# Distance to the site's neighbours, maximum gap near the Fermi level and change in volume per atom of point defects in crystals that contain magnesium

Calculated values, PBE in VASP: distance to the site's neighbours, maximum gap near the Fermi level and change in volume per atom for 15 point defects in crystals that contain magnesium, one row per crystal.

\begin{tabular}{lrrrrr}
\hline
crystal & crystal structure & defect & mean distance to neighbours (Å) & max. gap near the Fermi level (eV) & change in volume (\%) \\
\hline
MgZn3CdSe5 & R3m & 6.67\% N & 2.003 & 0.925 & -4.293 \\
MgZnTe2 & P-4m2 & P-doped, cell of 32 atoms & 2.423 & 1.482 & -2.184 \\
Mg2Pb4SeS5 & P3m1 & Au-doped, cell of 36 atoms & 2.926 & 0.773 & -1.288 \\
Mg2ZnCd3Te6 & C222 & 16.7\% Sb & 2.780 & 0.957 & -0.230 \\
MgZn3O4 & I-42m & Al-doped, cell of 32 atoms & 1.815 & 1.266 & -0.169 \\
MgZnO2 & P-4m2 & Cu-doped, cell of 32 atoms & 2.017 & 1.084 & -0.127 \\
MgTe & wurtzite & Al-doped, cell of 36 atoms & 2.812 & 1.829 & 0.205 \\
MgZn4O5 & R3m & 8.33\% Ga & 1.912 & 0.609 & 0.704 \\
MgCdTe2 & P3m1 & 11.1\% In & 2.982 & 0.947 & 1.097 \\
Mg2B2O5 & P-1 & 10\% N & 1.416 & 3.184 & 1.552 \\
Mg2SeS & P3m1 & Sb-doped, cell of 36 atoms & 2.770 & 1.500 & 1.614 \\
Mg2NbAlO6 & R3 & Na-doped, cell of 40 atoms & 2.289 & 3.691 & 1.878 \\
MgSnB2O6 & R-3 & 12.5\% Si & 1.617 & 3.043 & 2.720 \\
Mg4ZnO5 & C2/m & F-doped, cell of 30 atoms & 2.271 & 2.811 & 2.964 \\
NaMgBO3 & C2/c & 16.7\% Ge & 1.771 & 2.042 & 5.241 \\
\hline
\end{tabular}

Of all rows, Na-doped Mg2NbAlO6 shows the largest maximum gap near the Fermi level, at 3.691 eV. The smallest maximum gap near the Fermi level belongs to MgZn4O5 with 8.33% Ga, at 0.609 eV. The maximum gap near the Fermi level and the change in volume per atom tend to rise together in this table, although a few rows break the pattern. Compare P-doped MgZnTe2 and MgZn4O5 with 8.33% Ga. The maximum gap near the Fermi level of P-doped MgZnTe2 is larger (1.482 eV against 0.609 eV), and still its change in volume per atom is smaller (−2.184 % against 0.704 %). Taking only the 3 crystals that contain boron, I get a mean maximum gap near the Fermi level of 2.756 eV. The others give 1.490 eV.